Films with (11-20) faces: electron affinity, ionisation energy and minimum direct gap

I ran PBE+D4 calculations in CP2K 2026.2 on 10 films with (11-20) faces to get their electron affinity, ionisation energy and minimum direct gap. The table gives the results. The geometries come from an earlier relaxation with PBE.

| crystal | crystal structure | film | electron affinity (eV) | ionisation energy (eV) | minimum direct gap (eV) |
|---|---|---|---|---|---|
| SrMg2Bi2(11-20) | P-3m1 | 4.8 Å | 3.219 | 4.6 | 1.4 |
| In2AsP(11-20) | R3m | 6.4 Å | 4.373 | 5.0 | 0.9 |
| GaBPN(11-20) | R3m | 8.0 Å | 4.314 | 5.2 | 0.9 |
| Ga2SbP(11-20) | R3m | 4.1 Å | 3.750 | 5.2 | 1.6 |
| ZnHgTeSe(11-20) | R3m | 4.4 Å | 3.504 | 5.3 | 1.8 |
| HgCdSe2(11-20) | P3m1 | 8.8 Å | 4.440 | 5.6 | 1.2 |
| MgHg2SeS2(11-20) | P3m1 | 6.4 Å | 4.463 | 5.8 | 1.3 |
| ZnCdO2(11-20) | P3m1 | 3.4 Å | 4.379 | 5.9 | 1.5 |
| LuAlO3(11-20) | R3c | 5.2 Å | 2.636 | 6.0 | 3.3 |
| TeO3(11-20) | R-3c | 10.1 Å | 8.514 | 8.7 | 0.2 |

Crystals with a larger electron affinity mostly have a smaller minimum direct gap, though not without exceptions. MgHg2SeS2(11-20) does not fit this: its electron affinity is larger than that of In2AsP(11-20) (4.463 eV against 4.373 eV), yet its minimum direct gap is larger (1.3 eV against 0.9 eV). The largest minimum direct gap here belongs to LuAlO3(11-20), at 3.3 eV. At the other end is TeO3(11-20), with 0.2 eV.